The table below lists bulk modulus and heat capacity at 300 K for 14 crystals that contain rhodium, calculated with PET-OMAD-S in UPET. The column for mean atomic mass is obtained from the formula of each crystal and not from the calculations.

| crystal | mean atomic mass (u) | bulk modulus (GPa) | isobaric heat capacity at 300 K (J/(K·mol of atoms)) |
|---|---|---|---|
| PtRh (P4/mmm) | 149.0 | 280 | 24.3 |
| NbCo2Rh (P4/mmm) | 78.4 | 227 | 23.3 |
| Mg4AuRh3 (Im-3m) | 75.4 | 116 | 23.4 |
| Al2RhIr (P4/mmm) | 87.3 | 210 | 22.7 |
| GaRh (P2_13) | 86.3 | 177 | 24.2 |
| NbRh3 (Cu3Au type) | 100.4 | 249 | 23.9 |
| Mg2AuRh (P4/mmm) | 87.1 | 108 | 23.7 |
| BeRh (CsCl type) | 56.0 | 208 | 20.9 |
| Rb2NaRhF6 (Fm-3m) | 41.1 | 42 | 23.0 |
| ZrRh3 (Cu3Au type) | 100.0 | 212 | 24.2 |
| NbRhIr2 (P4/mmm) | 145.1 | 276 | 24.0 |
| Li2GaRh (F-43m) | 46.6 | 89 | 22.0 |
| ZnRh (CsCl type) | 84.1 | 190 | 24.0 |
| RhSe2 (Pa-3) | 87.0 | 125 | 24.1 |

The highest heat capacity at 300 K in the table is that of PtRh, at 24.3 J/(K·mol of atoms), and the lowest is that of BeRh, at 20.9 J/(K·mol of atoms). The data show that a higher heat capacity at 300 K is usually found alongside a higher mean atomic mass. An exception is found in NbRh3 and GaRh: the mean atomic mass of NbRh3 is higher (100.4 u against 86.3 u), but its heat capacity at 300 K of 23.9 J/(K·mol of atoms) is lower than the 24.2 J/(K·mol of atoms) of GaRh. Another exception is found for Al2RhIr and ZnRh. Although Al2RhIr has the higher mean atomic mass (87.3 u, against 84.1 u for ZnRh), its heat capacity at 300 K of 22.7 J/(K·mol of atoms) is lower than that of ZnRh, which is 24.0 J/(K·mol of atoms).